### A look at volume per atom and density in crystals of space group Pm-3m

Using VASP and PBE, we calculated the volume per atom and density for 6 crystals of space group Pm-3m, and the table shows the results. Unlike the other properties, the mean atomic mass needs no calculation beyond simple arithmetic, since it comes straight from the formula.

```
crystal  mean atomic mass (u)  volume per atom (Å³)  density (g/cm³)
Ba4Te3                  133.2                 50.25             4.40
Rb4O                     71.6                 46.90             2.53
Mg5Te3                   63.0                 27.52             3.80
CaB3Sb3                  62.5                 19.48             5.33
Zn3PbO                   83.9                 17.27             8.06
SiB6                     13.3                 10.07             2.19
```

Of all the crystals here, Ba4Te3 has the largest volume per atom (50.25 Å³) and SiB6 the smallest (10.07 Å³). There is a clear tendency here for a larger volume per atom to come with a higher mean atomic mass. Mg5Te3 and Zn3PbO go against this trend. Mg5Te3 has the larger volume per atom (27.52 Å³ against 17.27 Å³), yet its mean atomic mass is lower, at 63.0 u against 83.9 u.